## Table of band gap, surface energy and mean nearest-neighbour distance for films that contain cadmium

Each of the 13 films that contain cadmium in this table comes with its band gap, surface energy and mean nearest-neighbour distance, as calculated with PBEsol in the unnamed code.

| crystal | crystal structure | film | band gap (eV) | surface energy (J/m²) | mean nearest-neighbour distance (Å) |
|---|---|---|---|---|---|
| Mg3Cd2O5(010) | Immm | 8.9 Å | 1.64 | 0.8 | 2.15 |
| CdBiBrO2(010) | P2_1/m | 4.2 Å | 3.03 | 0.4 | 2.20 |
| ZnCd2S3(100) | C2 | 18.0 Å | 1.54 | 0.5 | 2.38 |
| Zn2CdHg3Se3S3(10-10) | P31m | 12.4 Å | 0.99 | 0.3 | 2.41 |
| Mg2CdSeS2(100) | Cmc2_1 | 18.5 Å | 2.45 | 0.6 | 2.45 |
| CdS(110) | zinc blende | 10.3 Å | 1.55 | 0.4 | 2.48 |
| Cd6TeS5(100) | C2 | 6.3 Å | 1.50 | 0.4 | 2.49 |
| InCdAgSe3(010) | Cm | 10.7 Å | 0.89 | 0.3 | 2.57 |
| Cd5Te3Se2(100) | I-4m2 | 9.0 Å | 1.25 | 0.3 | 2.67 |
| Cd3SeS2(11-20) | P-3m1 | 5.8 Å | 0.00 | 0.8 | 2.67 |
| CdHg4Te4Se(11-20) | R3m | 4.6 Å | 1.35 | 0.2 | 2.69 |
| HfCd(110) | P4/nmm | 8.6 Å | 0.00 | 1.6 | 2.97 |
| ThCd3(0001) | P6_3/mmc | 7.3 Å | 0.00 | 1.1 | 3.09 |

Of all the crystals here, HfCd(110) has the highest surface energy (1.6 J/m²) and CdHg4Te4Se(11-20) the lowest (0.2 J/m²). In this set, the surface energy does not follow the band gap in any obvious way. Averaged over the 3 crystals that contain tellurium, the surface energy is 0.3 J/m². Averaged over all the others, it is 0.7 J/m².